The following table gives 11 crystals of four elements together with their elastic constant C12, maximum zone-centre phonon frequency without LO shift and longitudinal speed of sound, as obtained from PET-OMat-S calculations run in UPET. It should be kept in mind that these calculations cannot show whether each crystal can be made. Some exist only on paper.

| crystal | C12 (GPa) | max. phonon at Γ, no LO shift (cm⁻¹) | longitudinal speed of sound (km/s) |
|---|---|---|---|
| Ta2Mo4CN5 (P3m1) | 203 | 640.3 | 7.35 |
| Hf2TiCN2 (P-3m1) | 137 | 619.1 | 6.53 |
| HfInFeCo (F-43m) | 98 | 219.4 | 4.93 |
| LiGd2ZnIn2 (P-6m2) | 28 | 374.1 | 3.36 |
| Ga5SbAs2P2 (I-4m2) | 21 | 334.7 | 4.84 |
| ZrHf2TiN4 (I4/mmm) | 127 | 522.4 | 6.55 |
| ZnHgSeS (P4/mmm) | 44 | 180.7 | 3.61 |
| Zn2NiAuGe2 (R3m) | 77 | 249.5 | 3.69 |
| Co3PtSi3Ge (R3) | 147 | 378.6 | 5.60 |
| AlFeBi2O6 (R-3) | 103 | 662.1 | 5.15 |
| MnCoPd3Pt3 (P-4m2) | 145 | 206.1 | 4.28 |

The maximum zone-centre phonon frequency without LO shift follows the longitudinal speed of sound fairly well here. In most pairs of crystals, the one with the higher longitudinal speed of sound also has the higher maximum zone-centre phonon frequency without LO shift. Look at HfInFeCo and LiGd2ZnIn2 to see that the rule is not strict: HfInFeCo has a higher longitudinal speed of sound (4.93 km/s against 3.36 km/s), but a lower maximum zone-centre phonon frequency without LO shift (219.4 cm⁻¹ against 374.1 cm⁻¹). If we separate out the 3 crystals that contain nitrogen, their maximum zone-centre phonon frequency without LO shift averages 593.9 cm⁻¹, against 325.6 cm⁻¹ for the others.